### Crystals that contain oxygen: reflectance at 589 nm and median optical transition energy

For 7 crystals that contain oxygen, the table gives the reflectance at 589 nm and median optical transition energy obtained from G0W0+BSE calculations in VASP. Relaxation of the crystal structures had been done beforehand with HSE06.

| crystal | structure | reflectance at 589 nm (%) | median optical transition energy (eV) |
|---|---|---|---|
| Ba2TaBiO6 | C2/m | 17 | 6.57 |
| ZrSnPb2O6 | P4/mmm | 21 | 5.65 |
| BaO | NiAs type | 14 | 7.03 |
| Ba2BiSbO6 | R-3 | 16 | 7.40 |
| GeCO4 | I-4 | 7 | 12.55 |
| YAlO3 | cubic perovskite | 13 | 8.81 |
| SiGeO4 | I-4 | 5 | 12.22 |

Of all entries, GeCO4 shows the highest median optical transition energy and ZrSnPb2O6 the lowest, with 12.55 eV and 5.65 eV respectively. Where the reflectance at 589 nm is higher, the median optical transition energy is usually lower. With a reflectance at 589 nm of 16 %, Ba2BiSbO6 exceeds BaO (14 %) in this respect, yet the median optical transition energy of Ba2BiSbO6, 7.40 eV, is higher than that of BaO, 7.03 eV.